# Computed minimum optical phonon frequency, maximum zone-centre phonon frequency without LO shift and mean nearest-neighbour distance of crystals of space group I-43d

Below you find the minimum optical phonon frequency, maximum zone-centre phonon frequency without LO shift and mean nearest-neighbour distance for 6 crystals of space group I-43d. The numbers are calculated values. We used PBE in VASP. Mean atomic mass comes straight from the chemical formula, not from the calculations.

```json
[
  {"crystal": "Si3Sb4", "min. optical phonon at Γ (cm⁻¹)": 38.37, "max. phonon at Γ, no LO shift (cm⁻¹)": 319.6, "mean atomic mass (u)": 82, "mean nearest-neighbour distance (Å)": 2.6507},
  {"crystal": "Sn3N4", "min. optical phonon at Γ (cm⁻¹)": 76.24, "max. phonon at Γ, no LO shift (cm⁻¹)": 680.5, "mean atomic mass (u)": 59, "mean nearest-neighbour distance (Å)": 2.0760},
  {"crystal": "Si3As4", "min. optical phonon at Γ (cm⁻¹)": 60.17, "max. phonon at Γ, no LO shift (cm⁻¹)": 378.9, "mean atomic mass (u)": 55, "mean nearest-neighbour distance (Å)": 2.4217},
  {"crystal": "Zr3N4", "min. optical phonon at Γ (cm⁻¹)": 83.18, "max. phonon at Γ, no LO shift (cm⁻¹)": 749.0, "mean atomic mass (u)": 47, "mean nearest-neighbour distance (Å)": 2.0804},
  {"crystal": "Ge3N4", "min. optical phonon at Γ (cm⁻¹)": 143.37, "max. phonon at Γ, no LO shift (cm⁻¹)": 807.9, "mean atomic mass (u)": 39, "mean nearest-neighbour distance (Å)": 1.8642},
  {"crystal": "Si3N4", "min. optical phonon at Γ (cm⁻¹)": 277.05, "max. phonon at Γ, no LO shift (cm⁻¹)": 906.4, "mean atomic mass (u)": 20, "mean nearest-neighbour distance (Å)": 1.7558}
]
```

Crystals with a larger mean nearest-neighbour distance tend to have a lower maximum zone-centre phonon frequency without LO shift. The tendency does not always hold. For Zr3N4 the mean nearest-neighbour distance is 2.0804 Å, for Sn3N4 it is 2.0760 Å. The maximum zone-centre phonon frequency without LO shift of Zr3N4 is 749.0 cm⁻¹, which is higher than the 680.5 cm⁻¹ of Sn3N4.